**Computed surface energy and mean nearest-neighbour distance for films with (100) faces**

The table below lists the surface energy and mean nearest-neighbour distance of 9 films with (100) faces, calculated with PET-OMat-S in UPET.

| crystal | crystal structure | film | surface energy (J/m²) | mean nearest-neighbour distance (Å) |
|---|---|---|---|---|
| FeNi6(100) | C2/m | 4.1 Å | 2.324 | 2.4011 |
| FeNi(100) | C2/m | 12.3 Å | 2.046 | 2.4579 |
| SiC(100) | C2/m | 5.0 Å | 1.833 | 1.6938 |
| TiAl(100) | P4/nmm | 7.0 Å | 1.561 | 2.7409 |
| LaIr2Si2(100) | P4/nmm | 4.2 Å | 1.410 | 2.4926 |
| AlCu3(100) | Pmmn | 8.5 Å | 1.376 | 2.5763 |
| Au3Pd2(100) | C2/m | 8.1 Å | 1.234 | 2.7910 |
| In5As4P(100) | I-4 | 19.1 Å | 0.663 | 2.6372 |
| SrAl2In2(100) | Imm2 | 9.4 Å | 0.536 | 2.9062 |

The table shows a tendency for the surface energy to be lower in crystals whose mean nearest-neighbour distance is larger. The trend does not hold for TiAl(100) and AlCu3(100). Although the mean nearest-neighbour distance of TiAl(100) is larger, at 2.7409 Å compared with 2.5763 Å, its surface energy is higher: 1.561 J/m² against 1.376 J/m².